### Table of band gaps for crystals of three elements

The table lists band gaps for 8 crystals of three elements, calculated with PBEsol in FLEUR MaX-R8.1. Geometries come from a prior relaxation with rVV10. Unlike the other columns, the mean atomic mass is taken from the formula.

```json
[
  {"crystal": "Sc2Ge2Te5", "structure": "P-3m1", "band gap (eV)": 0.685, "mean atomic mass (u)": 97.0},
  {"crystal": "Ga2Ge2Te5", "structure": "P-3m1", "band gap (eV)": 0.000, "mean atomic mass (u)": 102.5},
  {"crystal": "Mo2SeS3", "structure": "P3m1", "band gap (eV)": 0.000, "mean atomic mass (u)": 61.2},
  {"crystal": "Mo2TeS3", "structure": "P3m1", "band gap (eV)": 0.169, "mean atomic mass (u)": 69.3},
  {"crystal": "WMoS4", "structure": "P-6m2", "band gap (eV)": 0.864, "mean atomic mass (u)": 68.0},
  {"crystal": "Pt2SeS3", "structure": "P3m1", "band gap (eV)": 0.000, "mean atomic mass (u)": 94.2},
  {"crystal": "Y2Ge2Te5", "structure": "P-3m1", "band gap (eV)": 0.853, "mean atomic mass (u)": 106.8},
  {"crystal": "Sc2Ge2Se5", "structure": "P-3m1", "band gap (eV)": 0.750, "mean atomic mass (u)": 70.0}
]
```

Here the mean atomic mass says little about the band gap. Mo2TeS3 and Sc2Ge2Se5 have nearly the same mean atomic mass (69.3 u and 70.0 u) but a clearly different band gap (0.169 eV and 0.750 eV).

Measured band gaps are usually larger than those calculated with PBEsol.